## Minimum direct gap, density and lattice parameter a of crystals of space group R3 that contain sulfur

For 12 crystals of space group R3 that contain sulfur we calculated the minimum direct gap, density and lattice parameter a with PBE, using VASP. The results are collected in the table below. The mean atomic mass is not a calculated quantity but follows directly from the chemical formula.

| crystal | minimum direct gap (eV) | density (g/cm³) | a (Å) | mean atomic mass (u) |
|---|---|---|---|---|
| MgSO | 2.103 | 2.91 | 7.73 | 24.12 |
| Al3GaS6 | 2.077 | 3.20 | 6.11 | 34.30 |
| LuAl2GaS6 | 1.840 | 4.19 | 6.30 | 49.10 |
| Zn2CdS3 | 1.568 | 4.26 | 6.86 | 56.56 |
| Mg2NbAlS6 | 1.244 | 2.94 | 6.23 | 36.09 |
| NaLiTa2S6 | 1.083 | 4.70 | 6.51 | 58.42 |
| NaLiNbPS6 | 1.077 | 2.35 | 6.42 | 34.62 |
| Al3GaIn4S12 | 1.066 | 4.10 | 6.39 | 49.73 |
| TiAg2WS6 | 0.651 | 5.35 | 6.36 | 63.98 |
| ZrAg2WS6 | 0.647 | 5.44 | 6.46 | 68.32 |
| Li2WSnS6 | 0.632 | 3.79 | 6.35 | 50.88 |
| HfAg2WS6 | 0.592 | 6.22 | 6.45 | 77.04 |

The largest minimum direct gap in the table is that of MgSO (2.103 eV), and the smallest is that of HfAg2WS6 (0.592 eV). Crystals with a higher mean atomic mass generally have a smaller minimum direct gap. The comparison of Zn2CdS3 with NaLiNbPS6 runs counter to this trend. Although Zn2CdS3 has the higher mean atomic mass of the two (56.56 u against 34.62 u), its minimum direct gap is larger (1.568 eV against 1.077 eV). The minimum direct gap diminishes with each step down the group in the series TiAg2WS6 0.651 eV, ZrAg2WS6 0.647 eV, HfAg2WS6 0.592 eV, in which all other elements are kept the same. Although their mean atomic masses are nearly equal, at 49.10 u for LuAl2GaS6 and 49.73 u for Al3GaIn4S12, the two crystals differ markedly in minimum direct gap: 1.840 eV against 1.066 eV.